The table lists 8 crystals of space group Fm-3m with their band gap, mean nearest-neighbour distance and density. All values were calculated with PBEsol in Quantum ESPRESSO.

```
crystal,band gap (eV),mean nearest-neighbour distance (Å),density (g/cm³)
Na2LiAlF6,6.7,1.9880,3.03
RbLiTa2O6,2.2,2.1546,7.25
Na2LiTlF6,3.4,2.1687,4.45
Li6Br3N,2.2,2.2076,2.80
K3PCl6,2.9,2.7071,2.04
W3Mo,0.0,2.7246,17.26
Rb2InAgCl6,0.8,2.7545,3.68
Cs2SnI6,0.0,3.1413,4.94
```

The mean nearest-neighbour distance reaches its maximum for Cs2SnI6 and its minimum for Na2LiAlF6. The two values are 3.1413 Å and 1.9880 Å. On the whole, the band gap is smaller where the mean nearest-neighbour distance is larger. This is a tendency, not a law.

Not every pair follows this. K3PCl6 has a mean nearest-neighbour distance of 2.7071 Å, and RbLiTa2O6 one of 2.1546 Å. The band gap of K3PCl6 is larger, however, at 2.9 eV compared with 2.2 eV. A similar mean nearest-neighbour distance does not imply a similar band gap. For K3PCl6 the values are 2.7071 Å and 2.9 eV. For W3Mo they are 2.7246 Å and 0.0 eV.